# Results for crystals that contain gallium: Debye temperature, volume per atom and shear modulus

Calculations with PET-OMAD-S in UPET give the Debye temperature, volume per atom and shear modulus of 15 crystals that contain gallium, collected in the table.

| crystal | structure | elastic Debye temperature (K) | volume per atom (Å³) | shear modulus (GPa) |
|---|---|---|---|---|
| LiGaSe2 | R3m | 222 | 22.91 | 15.3 |
| GaSn2N | P6_3/mmc | 214 | 18.71 | 20.5 |
| Ga2CdS4 | I-4 | 277 | 22.20 | 22.5 |
| AlGa2In2Sb5 | R3m | 218 | 31.04 | 23.0 |
| AlGa3Sb4 | P-43m | 246 | 28.67 | 27.0 |
| AlGaInAs3 | Cm | 284 | 24.49 | 30.4 |
| AlGaSbAs | Pc | 288 | 25.65 | 31.2 |
| Ga3InAsN3 | Cm | 359 | 16.25 | 42.2 |
| Al2GaP3 | I-4m2 | 466 | 20.35 | 43.3 |
| ZrHfGa | Ima2 | 290 | 19.43 | 53.1 |
| Ga2CS | R3m | 453 | 15.78 | 57.1 |
| Sc3GaO | Pm-3m | 488 | 15.89 | 63.6 |
| GaIr | CsCl type | 299 | 13.76 | 72.2 |
| YSc2Ga3N6 | C2/m | 649 | 11.18 | 113.4 |
| Al3GaInB3N8 | Pm | 808 | 9.24 | 120.6 |

Crystals with a higher shear modulus tend to have a higher Debye temperature as well. GaIr departs from this trend: its shear modulus of 72.2 GPa exceeds the 43.3 GPa of Al2GaP3, yet its Debye temperature of 299 K is lower than the 466 K of Al2GaP3. The 4 crystals that contain nitrogen have a mean Debye temperature of 508 K, the others one of 321 K. These results say nothing about the synthesis of the crystals, and several of them exist only as computed structures.